The table lists change in volume per atom and maximum gap near the Fermi level for 7 point defects in crystals that contain chlorine. All values were calculated with PBEsol in VASP.

| crystal | crystal structure | defect | change in volume (%) | max. gap near the Fermi level (eV) |
|---|---|---|---|---|
| NaCoCl3 | Cmcm | Ca-doped, cell of 30 atoms | −0.4 | 0.46 |
| Cu4I3Cl | P-42m | 8.33% S, −1% biaxial strain in the (001) plane | −2.0 | 0.92 |
| CaCl2 | Pnnm | 12.5% S | −1.6 | 3.52 |
| Cu3AgBr2Cl2 | Pm | 25% Te | 1.3 | 0.24 |
| AgCl | rock salt | K-doped, cell of 32 atoms | 2.7 | 0.86 |
| Li3Ag3BrCl5 | P3m1 | Cu-doped, cell of 36 atoms | −1.3 | 0.96 |
| CaH2CClO3 | C2/m | Sc-doped, cell of 32 atoms | −3.6 | 3.04 |

Where the change in volume per atom is larger, the maximum gap near the Fermi level is usually smaller. The tendency does not hold for CaCl2 with 12.5% S and Cu4I3Cl with 8.33% S. CaCl2 with 12.5% S has a larger change in volume per atom (−1.6 % vs. −2.0 %). Its maximum gap near the Fermi level is nonetheless larger (3.52 eV vs. 0.92 eV). For the 3 crystals that contain silver, the mean maximum gap near the Fermi level is 0.69 eV. For the rest it is 1.99 eV. CaCl2 with 12.5% S has the largest maximum gap near the Fermi level in the table, at 3.52 eV. Cu3AgBr2Cl2 with 25% Te has the smallest, at 0.24 eV.